## Table of minimum direct gap and surface energy relative to the bulk and H2 for films with (10-10) faces

Using PBEsol as implemented in GPAW, the minimum direct gap and surface energy relative to the bulk and H2 of 8 films with (10-10) faces were calculated. The results are shown below.

| crystal | crystal structure | film | minimum direct gap (eV) | surface energy against bulk and H2 (J/m²) |
|---|---|---|---|---|
| SiC(10-10) | wurtzite | 8.0 Å, H-capped | 3.059 | 0.00 |
| C(10-10) | P6_3/mmc | 6.5 Å, H-capped | 2.314 | -0.65 |
| SnC(10-10) | wurtzite | 12.3 Å, H-capped | 1.640 | -0.16 |
| Ge(10-10) | P6_3/mmc | 3.5 Å, H-capped | 1.414 | 0.29 |
| Sn(10-10) | P6_3/mmc | 4.0 Å, H-capped | 1.207 | 0.38 |
| SiSn(10-10) | P-3m1 | 7.3 Å, H-capped | 0.960 | 0.28 |
| Si(10-10) | P6_3/mmc | 10.0 Å, H-capped | 0.703 | 0.19 |
| GeSn(10-10) | wurtzite | 11.2 Å, H-capped | 0.436 | 0.38 |

Taken as a whole, the table shows a tendency for the surface energy relative to the bulk and H2 to be lower in crystals whose minimum direct gap is larger. Ge(10-10) goes against this trend. Its minimum direct gap is larger than that of Si(10-10), 1.414 eV against 0.703 eV. Yet its surface energy relative to the bulk and H2 is higher, 0.29 J/m² against 0.19 J/m².

The minimum direct gap is largest for SiC(10-10) and smallest for GeSn(10-10), with values of 3.059 eV and 0.436 eV. The 3 crystals that contain carbon have a mean minimum direct gap of 2.338 eV, and the others one of 0.944 eV.